This table lists the density and mean nearest-neighbour distance of 14 crystals that contain rhodium, calculated with r2SCAN in VASP. Unlike the other columns, the mean atomic mass is obtained from the formula alone.

```
crystal    structure  density (g/cm³)  mean nearest-neighbour distance (Å)  mean atomic mass (u)
RhPb          P6/mmm             12.2                               2.7899                   155
Mg4Au3Rh       Im-3m              9.9                               2.7845                    99
NbRh3     Cu3Au type             11.5                               2.7359                   100
RhIr3     Cu3Au type             19.9                               2.7148                   170
TiRh          P4/mmm              8.5                               2.6902                    75
PdRh5          P-3m1             12.3                               2.6780                   103
AlAgRhRu       F-43m              9.7                               2.6577                    85
Cu2AgRh      Heusler             10.4                               2.5977                    84
Al3Rh5          Cmmm              9.1                               2.5625                    74
Al3Cu2Rh        Fmm2              6.3                               2.4205                    52
RhGe           P2_13              9.9                               2.4120                    88
LaRh3B2       P6/mmm              9.5                               2.3863                    78
Ca2RhO4         Cmce              4.7                               2.0707                    35
FeRh2O4       spinel              6.9                               2.0029                    47
```

Of the crystals listed, RhPb has the largest mean nearest-neighbour distance (2.7899 Å) and FeRh2O4 the smallest (2.0029 Å). In general, a higher mean atomic mass is accompanied by a larger mean nearest-neighbour distance, with some exceptions. The tendency does not hold for RhGe and TiRh. Although the mean atomic mass of RhGe is higher (88 u compared with 75 u), its mean nearest-neighbour distance, 2.4120 Å, is smaller than that of TiRh, 2.6902 Å.